This table holds the volume per atom, band gap on the k-point mesh and formation energy of 10 crystals that contain antimony, calculated with PBE+U in VASP. A gap below 0.1 eV counts as zero.

| crystal | structure | volume per atom (Å³) | gap on the k-point mesh (eV) | formation energy (eV/atom) |
|---|---|---|---|---|
| VSbO3F | P2_1/c | 14.06 | 2.32 | -2.342 |
| Sr2CoSbO6 | C2/m | 12.79 | 1.19 | -2.376 |
| V2SbO6 | P4_2nm | 11.10 | 0.89 | -2.319 |
| VSbO4 | I4_1md | 11.54 | 0.47 | -2.233 |
| RbFe4SbO7 | P6_3mc | 13.82 | 0.21 | -1.616 |
| Eu5CuSb3 | P6_3/mcm | 32.28 | 0.00 | -0.855 |
| V2Ag3SbO6 | C2/m | 14.85 | 0.00 | -1.508 |
| Eu3Co3Sb4 | I-43d | 23.52 | 0.00 | -0.344 |
| EuCrSb3 | Pbcm | 26.11 | 0.00 | -0.367 |
| Gd3Fe2Pt5Sb4 | C2/m | 20.30 | 0.00 | -0.688 |

The volume per atom ranges from 11.10 Å³ for V2SbO6 to 32.28 Å³ for Eu5CuSb3. As a rule in this table, a larger volume per atom goes together with a higher formation energy. One pair that does not fit is VSbO3F (volume per atom 14.06 Å³, formation energy -2.342 eV/atom) and VSbO4 (volume per atom 11.54 Å³, formation energy -2.233 eV/atom). The volume per atom of VSbO3F is larger, and still its formation energy is lower. The 3 crystals that contain europium have a mean volume per atom of 27.30 Å³, the others one of 14.07 Å³.